## Minimum direct gaps for a set of crystals of space group P6_3mc

Using WC as implemented in FLEUR MaX-R8.1, the minimum direct gaps of 10 crystals of space group P6_3mc were calculated. The results are shown below. The calculations start from structures that had been relaxed beforehand with PBE+D3(BJ). The mean atomic mass is taken from the formula of each crystal, not from the calculations.

```
crystal,mean atomic mass (u),minimum direct gap (eV)
Ga2TeSe,86.50,0.271
GaInS2,62.17,0.858
Ga2SeS,62.62,1.076
MoTeSe,100.84,1.298
SnS2,60.94,1.332
MoSeS,68.99,1.594
WSeS,98.29,1.713
CdI2,122.07,2.222
CdBr2,90.74,2.672
CdCl2,61.10,3.414
```

Of all entries, Ga2TeSe has the smallest minimum direct gap at 0.271 eV, and CdCl2 the largest at 3.414 eV. For the crystals listed, the mean atomic mass and the minimum direct gap appear to be unrelated in any clear way. Averaged over the 3 crystals that contain cadmium, the minimum direct gap is 2.769 eV, compared with 1.163 eV for the rest. A similar mean atomic mass does not mean a similar minimum direct gap here: SnS2 and CdCl2 have mean atomic masses of 60.94 u and 61.10 u, but minimum direct gaps of 1.332 eV and 3.414 eV. The series CdCl2 3.414 eV, CdBr2 2.672 eV, CdI2 2.222 eV replaces one element by the next heavier one in its group, and the minimum direct gap decreases each time.